**Exercise: electron affinity and surface energy for a set of films with (001) faces**

Consider the following 8 films with (001) faces. Their electron affinity and surface energy were calculated using the unnamed plane-wave code at the r2SCAN level, and the results are given in the table.

\begin{tabular}{lrrrr}
\hline
crystal & crystal structure & film & electron affinity (eV) & surface energy (J/m²) \\
\hline
RbCl(001) & rock salt & 10.0 Å & 0.8 & 0.1 \\
LiCu2F5(001) & Cmcm & 14.6 Å & 6.9 & 0.4 \\
HfTe2(001) & Fd-3m & 11.3 Å & 5.0 & 0.4 \\
Li2O(001) & Pnma & 5.8 Å & 0.9 & 0.6 \\
CuWO4(001) & P2/c & 5.0 Å & 6.5 & 0.8 \\
RuS2(001) & Pa-3 & 8.4 Å & 4.1 & 1.3 \\
NbGaO4(001) & P2/c & 9.9 Å & 4.2 & 1.4 \\
HfO2(001) & rutile & 4.9 Å & 1.9 & 2.5 \\
\hline
\end{tabular}

No crystal in the table exceeds the surface energy of HfO2(001), which is 2.5 J/m², and none falls below that of RbCl(001), which is 0.1 J/m². Knowing the electron affinity of a crystal in this table tells us little about its surface energy. Splitting the table, the mean surface energy is 1.3 J/m² for the 4 crystals that contain oxygen and 0.6 J/m² for the remaining ones.